The table below lists maximum gap near the Fermi level, substitution energy and maximum atomic spin moment for 6 point defects in crystals that contain nitrogen, all calculated with PBEsol in GPAW 26.7.0.

| crystal | crystal structure | defect | max. gap near the Fermi level (eV) | substitution energy (eV) | max. spin moment of an atom (μB) |
|---|---|---|---|---|---|
| CuCSN | R3m | Mn-doped, cell of 32 atoms | 0.822 | 1.1 | 3.23 |
| NaNO2 | Imm2 | W-doped, cell of 32 atoms | 1.091 | 2.9 | 0.06 |
| Si2GeN4 | Pm | Fe-doped, cell of 28 atoms | 1.230 | 5.1 | 2.92 |
| ZrNCl | – | Se-doped, sheet, cell of 24 atoms | 1.590 | 2.9 | 0.22 |
| BN | – | Ge-doped, sheet, cell of 32 atoms | 2.570 | 8.1 | 0.19 |
| Si3N4 | P6_3/m | C-doped, cell of 42 atoms | 2.780 | 3.7 | 0.22 |

In general, a higher substitution energy comes with a larger maximum gap near the Fermi level in this table. An exception shows up with Fe-doped Si2GeN4, whose substitution energy of 5.1 eV is higher than that of Se-doped ZrNCl (2.9 eV). Its maximum gap near the Fermi level, 1.230 eV, is nonetheless smaller than the 1.590 eV of Se-doped ZrNCl. Ge-doped BN has the highest substitution energy here (8.1 eV), and Mn-doped CuCSN the lowest (1.1 eV). The defects are neutral, and their energies are for atoms exchanged with the pure elements.